The table below lists maximum atomic spin moment and formation energy for 9 crystals of space group I4/mmm, calculated with PBEsol in Quantum ESPRESSO.

```
crystal,max. spin moment of an atom (μB),formation energy (eV/atom)
CoCu2,1.66,0.1331
MnPb2O4,2.23,-1.3791
Hf2CrCN2,1.99,-1.2019
Fe2Pt,2.75,-0.0696
Sr2VO4,0.59,-2.8827
SrFeSnBi,2.38,-0.1414
Mn4Pt5,3.59,-0.2083
Fe2CoNi,2.58,-0.0016
CoAg2,1.84,0.3555
```

Of all entries, Mn4Pt5 has the largest maximum atomic spin moment (3.59 μB) and Sr2VO4 the smallest (0.59 μB). The values of the maximum atomic spin moment and of the formation energy appear unrelated in this table.